### Calculated minimum direct gaps for crystals that contain lithium

The values in the table were obtained from LDA calculations in PySCF 2.15.1 and cover the minimum direct gaps of 9 crystals that contain lithium. Before these calculations, the structures were relaxed with PBE. The column for mean atomic mass was filled in from the formulas, not from the calculations.

| crystal | mean atomic mass (u) | minimum direct gap (eV) |
|---|---|---|
| LiInO2 (P-6m2) | 38.44 | 0.65 |
| Cs2LiYCl6 (Fm-3m) | 57.44 | 4.67 |
| BaLiBi (P-62m) | 117.75 | 0.57 |
| LiGaO2 (P3m1) | 27.17 | 0.63 |
| LiLaO2 (P3m1) | 44.46 | 1.89 |
| Li3AgB4C4 (P2/m) | 18.33 | 0.68 |
| LiAgCl2 (Pmn2_1) | 46.43 | 1.98 |
| Li8HfO6 (R-3) | 22.00 | 5.41 |
| LiAlO2 (P3m1) | 16.48 | 1.85 |

Comparing the mean atomic mass with the minimum direct gap gave no clear pattern for the crystals in the table. In this set, the minimum direct gap was largest for Li8HfO6, with 5.41 eV, and smallest for BaLiBi, with 0.57 eV.